## Results for crystals of space group Imma: density, volume per atom and band gap

For 8 crystals of space group Imma, the density, volume per atom and band gap come from calculations with PBE in the unnamed code. The table collects them. Unlike the other columns, the mean atomic mass was not calculated. It is taken from the formula.

| crystal | mean atomic mass (u) | density (g/cm³) | volume per atom (Å³) | band gap (eV) |
|---|---|---|---|---|
| SiO2 | 20.0 | 1.7 | 19.0 | 5.4 |
| Si2Sn | 58.3 | 3.9 | 24.8 | 0.0 |
| Si2Ge3 | 54.8 | 4.1 | 22.4 | 0.3 |
| CO2 | 14.7 | 2.2 | 11.3 | 4.3 |
| SiC2 | 17.4 | 2.7 | 10.6 | 0.0 |
| Si | 28.1 | 2.3 | 20.5 | 0.6 |
| KAg | 73.5 | 3.6 | 34.3 | 0.0 |
| Si2Ge | 42.9 | 3.3 | 21.4 | 0.5 |

As a tendency, the band gap is smaller in crystals whose density is higher. Si2Ge3 and SiC2 go against this. Si2Ge3 has a higher density (4.1 g/cm³ against 2.7 g/cm³), yet its band gap is larger (0.3 eV against 0.0 eV).